## Calculated values for crystals that contain arsenic: maximum atomic spin moment and formation energy

Here we turn to 11 crystals that contain arsenic. Their maximum atomic spin moment and formation energy, as listed in the table, come from calculations with PBEsol performed in VASP 6.6.1. The mean atomic mass is not a calculated result. It follows directly from the chemical formula.

```
crystal      structure  max. spin moment of an atom (μB)  mean atomic mass (u)  formation energy (eV/atom)
ZnCo2As        Heusler                              0.67                 64.54                     -0.0827
Fe2SbAs           Amm2                              1.18                 77.09                     -0.1088
Cr3MoAs4          P2/m                              2.54                 68.95                     -0.1208
MnCr3As4          P2/m                              2.58                 63.83                     -0.1731
MnCrNi2As2        Pmm2                              2.48                 62.36                     -0.1784
ScMn2AlAs         I4mm                              2.09                 51.35                     -0.3918
Gd2GaAu2As       P-6m2                              6.79                142.18                     -0.8577
SrEuAgAuAs2       P3m1                              6.57                115.71                     -0.8754
GaFeAs2O6           R3                              3.96                 37.14                     -1.3511
CrSbAsO6          P312                              2.55                 38.30                     -1.3874
GdAs         rock salt                              6.79                116.09                     -1.5581
```

Between MnCr3As4 and CrSbAsO6, the maximum atomic spin moment hardly differs (2.58 μB compared with 2.55 μB), while the formation energy differs markedly (-0.1731 eV/atom compared with -1.3874 eV/atom). Crystals with a larger maximum atomic spin moment tend to have a lower formation energy. Counter to this trend, the maximum atomic spin moment of Gd2GaAu2As (6.79 μB) is larger than that of CrSbAsO6 (2.55 μB), and yet the formation energy of Gd2GaAu2As (-0.8577 eV/atom) is higher than that of CrSbAsO6 (-1.3874 eV/atom).